# A survey of crystals of space group Cmc2_1: computed formation energy and minimum direct gap

The following table reports calculated values of the formation energy and minimum direct gap for 12 crystals of space group Cmc2_1, obtained at the PBE level in GPAW 26.7.0.

\begin{tabular}{lrr}
\hline
crystal & formation energy (eV/atom) & minimum direct gap (eV) \\
\hline
CaMgF4 & -3.65 & 6.720 \\
Hf3N2O3 & -2.60 & 3.328 \\
SiSb2O5 & -1.77 & 2.854 \\
Li2S3 & -0.71 & 1.886 \\
Cs2S3 & -0.84 & 1.395 \\
K2S3 & -0.81 & 1.337 \\
Na2S3 & -0.67 & 1.312 \\
Ga3AsP2 & -0.38 & 0.982 \\
Cd3Se2S & -0.63 & 0.616 \\
ZrGeTe4 & -0.53 & 0.520 \\
CsKTe3 & -0.72 & 0.519 \\
Si5Sn & 0.18 & 0.367 \\
\hline
\end{tabular}

At one end of the range of formation energies stands Si5Sn with 0.18 eV/atom, at the other CaMgF4 with -3.65 eV/atom. Taken together, the entries show the formation energy falling as the minimum direct gap grows in most cases, so that a larger minimum direct gap mostly goes with a lower formation energy.

One pair that goes against it is Ga3AsP2 and CsKTe3. Although Ga3AsP2 has the larger minimum direct gap, 0.982 eV compared with 0.519 eV, its formation energy of -0.38 eV/atom is higher than the -0.72 eV/atom of CsKTe3. In the sequence Li2S3 -0.71 eV/atom, Na2S3 -0.67 eV/atom, K2S3 -0.81 eV/atom, which differs only in one element taken from successive rows of a group, the formation energy goes up at some steps and down at others.